This table gives calculated values of the mean nearest-neighbour distance and density for 10 crystals of space group R-3m that contain cobalt. The calculations used r2SCAN as implemented in VASP 6.6.1. The mean atomic mass requires no calculation beyond the formula, so it is not a computed result.

| crystal | mean nearest-neighbour distance (Å) | density (g/cm³) | mean atomic mass (u) |
|---|---|---|---|
| CoNiO2 | 1.83 | 6.57 | 37.41 |
| CoNi2RuSi8 | 2.32 | 5.24 | 41.84 |
| Co4Cu3PtO8 | 1.89 | 7.84 | 46.84 |
| CoPdO2 | 1.92 | 7.98 | 49.34 |
| CoAgO2 | 2.08 | 7.96 | 49.70 |
| Al2FeCo4Mo | 2.46 | 7.64 | 55.19 |
| CoPtO2 | 1.92 | 11.56 | 71.50 |
| Zr7Co6 | 2.63 | 7.86 | 76.32 |
| CoRh | 2.60 | 10.60 | 80.92 |
| CoIr | 2.60 | 16.26 | 125.58 |

Crystals with a higher mean atomic mass tend to have a higher density as well. Al2FeCo4Mo and CoPdO2 go against this tendency. The mean atomic mass of Al2FeCo4Mo is higher (55.19 u against 49.34 u), while its density is lower: 7.64 g/cm³ against 7.98 g/cm³. The lower density of Al2FeCo4Mo comes from the room its atoms occupy. Its volume per atom is 12.0 Å³, compared with 10.3 Å³ for CoPdO2, and this more than offsets the heavier atoms, because density is mean atomic mass over volume per atom. The series CoNiO2 6.57 g/cm³, CoPdO2 7.98 g/cm³, CoPtO2 11.56 g/cm³ differs only in one element, taken from successive rows of the same group. The density rises with each step.